Band gaps of crystals of two elements

Using PBE+D3(BJ) in GPAW 26.7.0, we calculated the band gaps of 8 crystals of two elements, and the results are listed below. Structure relaxation was done separately, with PBEsol, ahead of the calculations reported here. For mean atomic mass, the formula is all that is needed, so this column is not a calculated property.

```
crystal  structure  mean atomic mass (u)  band gap (eV)
TeO2        rutile                  53.2            0.0
Au5Sb          R32                 184.4            0.0
CuAu        P4/mmm                 130.3            0.0
InSe          Pnnm                  96.9            0.3
BP        wurtzite                  20.9            1.0
Ga2O3         C2/m                  37.5            2.2
LiI      NiAs type                  66.9            4.4
MgO      rock salt                  20.2            4.8
```

There is a general tendency for the band gap to be smaller in crystals whose mean atomic mass is higher. Exceptions exist. For InSe, the mean atomic mass is 96.9 u and the band gap 0.3 eV, for TeO2 they are 53.2 u and 0.0 eV, so the mean atomic mass of InSe is higher while its band gap is larger. LiI and BP are another exception: LiI has the higher mean atomic mass (66.9 u against 20.9 u), yet its band gap is larger (4.4 eV against 1.0 eV).